# Computed density of states near the Fermi level, maximum atomic spin moment, degree of spin polarisation near the Fermi level and formation energy: crystals that contain manganese

We calculated the density of states near the Fermi level, maximum atomic spin moment, degree of spin polarisation near the Fermi level and formation energy for 8 crystals that contain manganese and collected the results in the table below. The method was PBEsol, and the program was GPAW.

```
crystal             DOS within 0.2 eV of the Fermi level (states/eV per atom)  max. spin moment of an atom (μB)  degree of spin polarisation (%)  formation energy (eV/atom)
CaMn2CdBi4 (Pmm2)                                                        0.53                             3.468                                2                      0.0216
Mn2GeB (Pmn2_1)                                                          0.70                             1.758                               16                     −0.0611
MnAu3 (Cmmm)                                                             0.44                             3.822                               30                      0.0772
Mn3Ni3Sn2 (Amm2)                                                         0.88                             2.173                                7                     −0.0169
VMnB (Fmmm)                                                              0.94                             0.378                                1                     −0.5204
Mn2Fe2Ni3Pd (P4mm)                                                       0.82                             3.312                               36                      0.0360
LaMnAl2 (P4/mmm)                                                         0.90                             1.328                               16                     −0.1676
MnAlIn (Fmmm)                                                            0.59                             1.600                               22                      0.0053
```

Looking down the maximum atomic spin moment column, we found the largest value for MnAu3 (3.822 μB) and the smallest for VMnB (0.378 μB). When we sorted the crystals by formation energy, the maximum atomic spin moment mostly rose along with it: where the formation energy was higher, the maximum atomic spin moment was usually larger too. The trend did not hold for every pair. Mn2Fe2Ni3Pd had the higher formation energy (0.0360 eV/atom against 0.0216 eV/atom), yet its maximum atomic spin moment (3.312 μB) was smaller than that of CaMn2CdBi4 (3.468 μB).